This table gives density and volume per atom for 10 crystals of space group P-6m2 that contain fluorine. The values are not measured. They were calculated with PBE, using VASP 6.6.1. Only the mean atomic mass does not come from the calculations. It is computed from the formula.

```
crystal  mean atomic mass (u)  density (g/cm³)  volume per atom (Å³)
ZrReF                   98.81             10.6                 15.50
GdYF                    88.38              5.4                 27.39
YGaF                    59.21              5.1                 19.34
AgRhF4                  47.80              5.9                 13.41
LaF5                    38.98              3.9                 16.44
NbAl2F3                 33.98              3.6                 15.54
Sc2SiF2                 31.20              3.4                 15.30
YAl3F7                  27.53              2.4                 19.03
LiZnF3                  25.86              3.2                 13.24
MgF3                    20.32              2.8                 12.07
```

As a rule of thumb for this table, the higher the density, the higher the mean atomic mass. Not every pair of crystals follows it. The tendency does not hold for AgRhF4 and GdYF. For AgRhF4, the density is 5.9 g/cm³ and the mean atomic mass is 47.80 u. For GdYF, they are 5.4 g/cm³ and 88.38 u. So AgRhF4 has the higher density but the lower mean atomic mass. GdYF is less dense than AgRhF4 even though its atoms are heavier. The reason is that its atoms take up more room: the volume per atom is 27.39 Å³ for GdYF and 13.41 Å³ for AgRhF4. Density is the mean atomic mass divided by the volume per atom, so the larger volume outweighs the heavier atoms. Among these crystals, the density ranges from 2.4 g/cm³ for YAl3F7 to 10.6 g/cm³ for ZrReF.